Maximum atomic spin moment and band gap on the k-point mesh of crystals that contain gallium

We look at 11 crystals that contain gallium. The table gives their maximum atomic spin moment and band gap on the k-point mesh. The values were calculated in VASP with r2SCAN. Structure relaxation was done earlier, with PBE+U. Gaps under 0.1 eV are given as zero. Unlike the other values, the mean atomic mass follows directly from the formula.

```
crystal	structure	mean atomic mass (u)	max. spin moment of an atom (μB)	gap on the k-point mesh (eV)
Ca2MnGaO5	Cc	31.6	3.8	0.00
RbCrGaO4	Imm2	38.7	1.9	1.08
VGa2Ni3O8	R-3m	35.3	1.6	0.56
SrCr2Ga2O7	C2/c	36.9	2.9	1.14
Mn5Ga2FeO12	Cm	33.1	3.8	0.00
Ba2GaNiF9	P2_1	44.2	1.8	3.29
Cr3GaCu2O8	R-3m	34.3	2.8	0.00
LiGa3Fe2O8	Pmna	32.6	4.1	1.11
BaGa2Fe2O7	C2/c	41.7	4.0	2.62
VZn4GaO7	C2/c	38.0	1.9	0.00
Sr2MnGa2O6	Cmce	42.3	4.5	0.89
```

There is no clear connection between the maximum atomic spin moment and the mean atomic mass in these data. Split the table in two. The 3 crystals that contain manganese have a mean maximum atomic spin moment of 4.0 μB. The rest have 2.6 μB. Sr2MnGa2O6 has the largest maximum atomic spin moment in the table, 4.5 μB. The smallest maximum atomic spin moment belongs to VGa2Ni3O8, with 1.6 μB.